Density of states near the Fermi level, surface energy, mean nearest-neighbour distance and work function for a set of films with (001) faces

For 9 films with (001) faces, the table gives density of states near the Fermi level, surface energy, mean nearest-neighbour distance and work function as calculated with PBE in VASP 6.6.1.

```json
[
  {"crystal": "Rh(001)", "crystal structure": "fcc", "film": "11.5 Å", "DOS within 0.2 eV of the Fermi level (states/eV per atom)": 1.52, "surface energy (J/m²)": 2.4, "mean nearest-neighbour distance (Å)": 2.6690, "work function (eV)": 5.1},
  {"crystal": "Te(001)", "crystal structure": "Pm-3m", "film": "12.8 Å", "DOS within 0.2 eV of the Fermi level (states/eV per atom)": 0.57, "surface energy (J/m²)": 0.1, "mean nearest-neighbour distance (Å)": 3.1148, "work function (eV)": 4.7},
  {"crystal": "CoSb2(001)", "crystal structure": "P2_1/c", "film": "11.7 Å", "DOS within 0.2 eV of the Fermi level (states/eV per atom)": 0.64, "surface energy (J/m²)": 0.8, "mean nearest-neighbour distance (Å)": 2.4961, "work function (eV)": 4.5},
  {"crystal": "Co(001)", "crystal structure": "Fd-3m", "film": "4.3 Å", "DOS within 0.2 eV of the Fermi level (states/eV per atom)": 1.41, "surface energy (J/m²)": 2.4, "mean nearest-neighbour distance (Å)": 2.2841, "work function (eV)": 4.2},
  {"crystal": "Ga2Ni3Sb2(001)", "crystal structure": "C2/m", "film": "10.3 Å", "DOS within 0.2 eV of the Fermi level (states/eV per atom)": 0.43, "surface energy (J/m²)": 0.6, "mean nearest-neighbour distance (Å)": 2.4292, "work function (eV)": 4.1},
  {"crystal": "AuSn4(001)", "crystal structure": "Ccce", "film": "6.6 Å", "DOS within 0.2 eV of the Fermi level (states/eV per atom)": 0.41, "surface energy (J/m²)": 0.4, "mean nearest-neighbour distance (Å)": 2.7434, "work function (eV)": 4.0},
  {"crystal": "TiNiSi(001)", "crystal structure": "Pnma", "film": "10.5 Å", "DOS within 0.2 eV of the Fermi level (states/eV per atom)": 0.83, "surface energy (J/m²)": 2.6, "mean nearest-neighbour distance (Å)": 2.3978, "work function (eV)": 3.9},
  {"crystal": "NbC(001)", "crystal structure": "rock salt", "film": "6.7 Å", "DOS within 0.2 eV of the Fermi level (states/eV per atom)": 0.41, "surface energy (J/m²)": 1.4, "mean nearest-neighbour distance (Å)": 2.1692, "work function (eV)": 3.5},
  {"crystal": "YS(001)", "crystal structure": "rock salt", "film": "8.3 Å", "DOS within 0.2 eV of the Fermi level (states/eV per atom)": 0.34, "surface energy (J/m²)": 0.5, "mean nearest-neighbour distance (Å)": 2.6769, "work function (eV)": 2.4}
]
```

The density of states near the Fermi level ranges from 0.34 states/eV per atom for YS(001) to 1.52 states/eV per atom for Rh(001). The density of states near the Fermi level mostly rises with the work function: a larger work function tends to mean a higher density of states near the Fermi level. One exception is Te(001). Its work function is larger than that of Co(001), 4.7 eV against 4.2 eV, but its density of states near the Fermi level is lower, 0.57 states/eV per atom against 1.41 states/eV per atom. Likewise, Ga2Ni3Sb2(001) combines a larger work function than TiNiSi(001) (4.1 eV against 3.9 eV) with a lower density of states near the Fermi level (0.43 states/eV per atom against 0.83 states/eV per atom).